# Maximum zone-centre phonon frequency without LO shift, density, minimum optical phonon frequency and mean nearest-neighbour distance of crystals of four elements

The table lists the maximum zone-centre phonon frequency without LO shift, density, minimum optical phonon frequency and mean nearest-neighbour distance of 7 crystals of four elements. All values were calculated with LDA in Quantum ESPRESSO 7.5.

```
crystal,"max. phonon at Γ, no LO shift (cm⁻¹)",density (g/cm³),min. optical phonon at Γ (cm⁻¹),mean nearest-neighbour distance (Å)
ZnCd2HgTe4 (P-4m2),180.93,6.57,22.2,2.72
TiAlAgIr (F-43m),281.56,10.65,89.2,2.67
ZnCd2Te2Se (P3m1),192.15,5.93,26.3,2.64
TiAlCuIr (F-43m),310.71,10.24,111.0,2.59
TiWCN (P3m1),752.15,10.89,197.4,2.14
GaBAsN (P-6m2),943.46,4.56,31.7,1.88
HfBN2Cl (I-4m2),1682.08,6.44,163.4,1.77
```

The mean nearest-neighbour distance is largest for ZnCd2HgTe4 (2.72 Å) and smallest for HfBN2Cl (1.77 Å). Crystals with a higher maximum zone-centre phonon frequency without LO shift mostly have a smaller mean nearest-neighbour distance. Compare TiAlAgIr and ZnCd2Te2Se. TiAlAgIr has a higher maximum zone-centre phonon frequency without LO shift, 281.56 cm⁻¹ against 192.15 cm⁻¹. Yet its mean nearest-neighbour distance is larger, 2.67 Å against 2.64 Å.

Not every crystal in this list may be possible to make. The calculations do not decide this. Some exist only on paper.